Computed basal-plane lattice thermal conductivity at 300 K and mean nearest-neighbour distance of crystals of space group R-3m

I calculated the basal-plane lattice thermal conductivity at 300 K and mean nearest-neighbour distance of 7 crystals of space group R-3m with PET-OMAD-S, using UPET 0.3.1, and collected the results in the following table.

```
crystal	basal-plane lattice thermal conductivity at 300 K (W/(m K))	mean nearest-neighbour distance (Å)
Mg3ZnSn2O8	16.1	2.006
Sc3InN4	13.2	2.244
Sc3GaN4	12.2	2.196
Mg3ZnSi2O8	11.2	1.785
RbScO2	8.2	2.317
Ca2AsBr	1.7	2.942
KBiTe2	1.5	3.230
```

When the crystals were compared, those with a higher basal-plane lattice thermal conductivity at 300 K mostly had a smaller mean nearest-neighbour distance. This did not hold for Sc3InN4 and Mg3ZnSi2O8. The basal-plane lattice thermal conductivity at 300 K of Sc3InN4 was higher, 13.2 W/(m K) against 11.2 W/(m K), yet its mean nearest-neighbour distance was larger, 2.244 Å against 1.785 Å. KBiTe2 had the largest mean nearest-neighbour distance of all the crystals, 3.230 Å, whereas the mean nearest-neighbour distance of Mg3ZnSi2O8 was the smallest, 1.785 Å.